### Density and mean nearest-neighbour distance across a set of crystals that contain oxygen

UPET was used with PET-OMat-S to calculate density and mean nearest-neighbour distance. The calculations cover 14 crystals that contain oxygen. The table below gives the results. Unlike the other values, the mean atomic mass requires no calculation. The formula determines it.

| crystal | density (g/cm³) | mean atomic mass (u) | mean nearest-neighbour distance (Å) |
|---|---|---|---|
| VMoO5 (I4mm) | 3.1 | 32.4 | 1.8484 |
| KCdCO3F (P-6m2) | 3.7 | 32.9 | 1.7844 |
| Mg3CdO4 (P-4m2) | 3.9 | 31.2 | 2.0277 |
| SiO2 (fluorite) | 4.1 | 20.0 | 1.9855 |
| CdSO4 (Cmcm) | 4.2 | 34.7 | 1.6197 |
| AlCo4SiO8 (F-43m) | 5.0 | 29.9 | 1.8211 |
| Ba2Mn2Sb2O (P6_3/mmc) | 5.2 | 92.0 | 2.6149 |
| SrFeSnAsO6 (R3) | 5.3 | 43.3 | 2.0146 |
| VSnO4 (Pnc2) | 5.7 | 38.9 | 1.9429 |
| Ba2ScNbO6 (Fm-3m) | 5.8 | 50.9 | 2.2251 |
| LaYO3 (P-3m1) | 6.0 | 55.2 | 2.3584 |
| HfO2 (I4/m) | 8.0 | 70.2 | 1.9872 |
| ZrHf3O8 (P2/m) | 8.2 | 62.9 | 2.0978 |
| Ag5Pb2O6 (P-31m) | 8.5 | 80.7 | 2.1859 |

The mean nearest-neighbour distance is largest for Ba2Mn2Sb2O (2.6149 Å) and smallest for CdSO4 (1.6197 Å). Crystals with a larger mean nearest-neighbour distance mostly have a higher mean atomic mass as well. Compare SiO2 with CdSO4. The mean nearest-neighbour distance is 1.9855 Å for SiO2 and 1.6197 Å for CdSO4, so it is larger for SiO2. The mean atomic mass is 20.0 u for SiO2 and 34.7 u for CdSO4, which is lower for SiO2. SiO2 and HfO2 have nearly the same mean nearest-neighbour distance, 1.9855 Å and 1.9872 Å. Their mean atomic mass differs clearly, with 20.0 u for SiO2 and 70.2 u for HfO2.